**Table of formation energy and net spin moment per atom, crystals that contain cobalt**

The table gives formation energy and net spin moment per atom of 14 crystals that contain cobalt. These are calculated values, obtained with PBEsol in VASP. Unlike the other columns, mean atomic mass is not a calculated value. It is set by the formula.

\begin{tabular}{lrrr}
\hline
crystal & formation energy (eV/atom) & mean atomic mass (u) & net moment per atom (μB) \\
\hline
MnCoAg2O4 (P-6m2) & -1.018 & 49 & 0.3 \\
ZnCoO2 (R-3m) & -0.976 & 39 & 0.8 \\
Cd3CoO4 (Pm-3m) & -0.817 & 58 & 0.4 \\
NbCoNiSi2 (I-4m2) & -0.634 & 53 & 0.0 \\
CoPd4PtSi3 (Pm) & -0.605 & 85 & 0.1 \\
KMnCoAs2 (I-4m2) & -0.368 & 61 & 0.3 \\
Co3NiGe2 (Pm) & -0.251 & 63 & 0.3 \\
MnFeCo3Pt3 (P4mm) & -0.084 & 109 & 1.4 \\
GdCoAgB2 (I-4m2) & -0.082 & 69 & 1.5 \\
FeCo2Ni (Pmmm) & 0.029 & 58 & 1.6 \\
Co6Ir (R-3) & 0.042 & 78 & 1.3 \\
InFe3CoIr3 (Pmmm) & 0.097 & 115 & 1.6 \\
Co2AgRh (P3m1) & 0.199 & 82 & 1.0 \\
CoCu2Ag (I4/mmm) & 0.297 & 73 & 0.4 \\
\hline
\end{tabular}

The formation energy ranges from -1.018 eV/atom for MnCoAg2O4 to 0.297 eV/atom for CoCu2Ag. Crystals with a higher mean atomic mass mostly have a higher formation energy as well. CoPd4PtSi3 and FeCo2Ni do not fit. With 85 u against 58 u, CoPd4PtSi3 has the higher mean atomic mass. Its formation energy, -0.605 eV/atom, is nonetheless lower than that of FeCo2Ni, 0.029 eV/atom. For crystals that contain oxygen (3 of them), the average formation energy is -0.937 eV/atom. For the others it is -0.124 eV/atom.